A table of density, maximum atomic spin moment and mean nearest-neighbour distance for crystals of four elements

All values in the table are calculated results: the density, maximum atomic spin moment and mean nearest-neighbour distance of 7 crystals of four elements, obtained with PBEsol in Quantum ESPRESSO 7.5.

| crystal | density (g/cm³) | max. spin moment of an atom (μB) | mean nearest-neighbour distance (Å) |
|---|---|---|---|
| VMnCuO4 (Cmcm) | 5.00 | 3.841 | 1.82 |
| V2MnCrO7 (C2) | 4.15 | 3.650 | 1.80 |
| MnFe2Ni6Pt3 (Pmm2) | 12.74 | 3.393 | 2.52 |
| MnFeNi3Pt3 (P-4m2) | 14.27 | 3.369 | 2.59 |
| Na2NbMn3O8 (R-3m) | 4.36 | 3.215 | 2.02 |
| Ba2VSbO6 (Fm-3m) | 6.84 | 1.472 | 2.19 |
| CaTi4Cu3O12 (Im-3) | 5.11 | 0.536 | 1.98 |

In general, the mean nearest-neighbour distance and the density go up together, although not in every case. This does not hold for Na2NbMn3O8 and VMnCuO4, though: the mean nearest-neighbour distance of Na2NbMn3O8 is larger (2.02 Å compared with 1.82 Å), yet its density is lower than that of VMnCuO4 (4.36 g/cm³ compared with 5.00 g/cm³).